Computed density and effective hole mass for a set of crystals of space group Pm

The entries of the following table give the density and effective hole mass of 8 crystals of space group Pm, as computed with PBEsol in VASP.

```
crystal	density (g/cm³)	hole mass (mₑ)
Cd2SeSO6	5.5	1.25
Al2GaInSe5S	4.4	0.72
Cs2Mg2I3Br2Cl	4.1	0.77
Mg3Zn5S8	3.3	0.51
Al3BN4	3.3	0.83
Al4SbAsP2	3.3	0.25
ScAl4Ga2InP8	3.2	0.38
Al6AsP5	2.6	0.33
```

On the whole, the effective hole mass follows the density, with crystals of higher density mostly showing a larger effective hole mass. The trend does not hold for every pair. For Al2GaInSe5S the density is 4.4 g/cm³, higher than the 3.3 g/cm³ of Al3BN4, but the effective hole mass of Al2GaInSe5S is 0.72 mₑ, which is smaller than the 0.83 mₑ found for Al3BN4. Some of these crystals exist only on paper, and calculations of this kind do not reveal whether they can be made.